Computed Fermi velocities for crystals of space group Imm2

For 8 crystals of space group Imm2, the table gives the Fermi velocities as calculated with PBEsol in VASP. Prior to these calculations, the structures were relaxed with PBE. Mean atomic masses are taken from the formulas, not from the calculations.

| crystal | mean atomic mass (u) | mean Fermi velocity (×10⁵ m/s) |
|---|---|---|
| NbW2Mo | 139.1 | 7.5 |
| CoNiPt | 104.2 | 3.1 |
| VNiPt | 101.6 | 3.5 |
| TaNbAsP | 94.9 | 3.5 |
| WMoN2 | 77.0 | 5.9 |
| TiTaN2 | 64.2 | 2.4 |
| CoNiCu | 60.4 | 2.2 |
| TiNbP2 | 50.7 | 2.0 |

- Of all entries, NbW2Mo has the highest Fermi velocity and TiNbP2 the lowest Fermi velocity, with 7.5 ×10⁵ m/s and 2.0 ×10⁵ m/s.
- The crystals with a higher Fermi velocity mostly also have a higher mean atomic mass.
- One exception is WMoN2, whose Fermi velocity (5.9 ×10⁵ m/s) is higher than that of CoNiPt (3.1 ×10⁵ m/s) while its mean atomic mass (77.0 u) is lower than that of CoNiPt (104.2 u).